**Crystals of space group P-4m2 that contain phosphorus: lattice parameter a, minimum optical phonon frequency, maximum zone-centre phonon frequency without LO shift and basal-plane lattice thermal conductivity at 300 K**

This table holds calculated lattice parameter a, minimum optical phonon frequency, maximum zone-centre phonon frequency without LO shift and basal-plane lattice thermal conductivity at 300 K for 7 crystals of space group P-4m2 that contain phosphorus. The method is PET-OMat-S, the program UPET.

| crystal | a (Å) | min. optical phonon at Γ (cm⁻¹) | max. phonon at Γ, no LO shift (cm⁻¹) | basal-plane lattice thermal conductivity at 300 K (W/(m K)) |
|---|---|---|---|---|
| AlBP2 | 3.50 | 201.5 | 670.1 | 94.43 |
| GaBP2 | 3.51 | 171.4 | 662.7 | 77.25 |
| Al3AsP2 | 3.95 | 71.5 | 461.3 | 46.90 |
| GaAlP2 | 3.90 | 121.5 | 424.2 | 47.70 |
| Al2AsP | 3.97 | 117.3 | 403.4 | 57.65 |
| Al2SbP | 4.14 | 95.9 | 371.1 | 36.28 |
| In3AsP2 | 4.27 | 42.0 | 307.3 | 30.59 |

As a rule, where the minimum optical phonon frequency is higher, the basal-plane lattice thermal conductivity at 300 K is higher too. Exceptions exist. For GaAlP2, the minimum optical phonon frequency is 121.5 cm⁻¹ and the basal-plane lattice thermal conductivity at 300 K 47.70 W/(m K), for Al2AsP they are 117.3 cm⁻¹ and 57.65 W/(m K), so the minimum optical phonon frequency of GaAlP2 is higher while its basal-plane lattice thermal conductivity at 300 K is lower. The basal-plane lattice thermal conductivity at 300 K ranges from 30.59 W/(m K) for In3AsP2 to 94.43 W/(m K) for AlBP2.